The band gap and ionisation energy of 11 films with (110) faces fill the table below. None of these numbers is measured. VASP 6.6.1 computes them all with LDA.

| crystal | crystal structure | film | band gap (eV) | ionisation energy (eV) |
|---|---|---|---|---|
| TiO2(110) | I4_1/amd | 6.6 Å | 2.15 | 6.8 |
| BaCdTe2(110) | – | 10 Å, Cd at the surface | 0.38 | 5.9 |
| SiC(110) | zinc blende | 4.6 Å, H-capped | 2.55 | 5.4 |
| InP(110) | zinc blende | 10.3 Å | 0.91 | 5.3 |
| ZnGeAs2(110) | – | 8 Å, As at the surface | 0.29 | 5.1 |
| InCuTe2(110) | I-42d | 4.3 Å | 0.93 | 5.0 |
| Ge(110) | Ia-3 | 4.9 Å, H-capped | 1.39 | 5.0 |
| PbSe(110) | rock salt | 4.4 Å | 1.41 | 5.0 |
| GaAs(110) | Pa-3 | 9.7 Å | 0.33 | 4.9 |
| GaSb(110) | zinc blende | 10.8 Å | 0.38 | 4.7 |
| BaSrTe2(110) | – | 10 Å, Sr at the surface | 1.51 | 4.5 |

In these crystals, the band gap does not follow the ionisation energy in any clear way. No crystal here has an ionisation energy above that of TiO2(110), 6.8 eV, and none falls below that of BaSrTe2(110), 4.5 eV.